Calculated formation energy, density and volume per atom, crystals that contain tin

We calculate formation energy, density and volume per atom for 10 crystals that contain tin with SevenNet-0, running SevenNet 0.13.0, and list the results below. Mean atomic mass needs no calculation. The formula fixes it.

\begin{tabular}{lrrrrr}
\hline
crystal & structure & formation energy (eV/atom) & density (g/cm³) & volume per atom (Å³) & mean atomic mass (u) \\
\hline
PdRuSn8 & I-4c2 & -0.1997 & 7.957 & 24.15 & 115.72 \\
HfTi2Ni3Sn3 & Imm2 & -0.5637 & 8.231 & 18.08 & 89.60 \\
Ti3Sn & P6\_3/mmc & -0.3522 & 6.039 & 18.03 & 65.58 \\
HgSnCO & R3m & 0.1937 & 8.499 & 16.97 & 86.83 \\
Co3Pd4Sn4 & P3m1 & -0.2439 & 9.761 & 16.66 & 97.94 \\
HfSnPb2O6 & P4mm & -2.0209 & 9.323 & 14.38 & 80.76 \\
GeSn3O8 & Cm & -1.5918 & 5.759 & 13.38 & 46.40 \\
CdSi2SnO6 & C2/c & -2.1511 & 4.786 & 13.30 & 38.33 \\
Sr2TiSnO6 & I4/m & -2.7158 & 5.601 & 12.98 & 43.78 \\
TiZn2SnO6 & R3 & -1.9622 & 5.771 & 11.32 & 39.33 \\
\hline
\end{tabular}

The density spans from 4.786 g/cm³ for CdSi2SnO6 to 9.761 g/cm³ for Co3Pd4Sn4. The table shows the mean atomic mass mostly following the density: higher density, higher mean atomic mass. Compare HfSnPb2O6 with PdRuSn8: the density of HfSnPb2O6 is higher (9.323 g/cm³ against 7.957 g/cm³), and still its mean atomic mass is lower, at 80.76 u against 115.72 u. PdRuSn8 has heavier atoms than HfSnPb2O6 and still comes out less dense. Its atoms take up 24.15 Å³ each, against 14.38 Å³ in HfSnPb2O6. Since density is mean atomic mass over volume per atom, the extra room decides the comparison.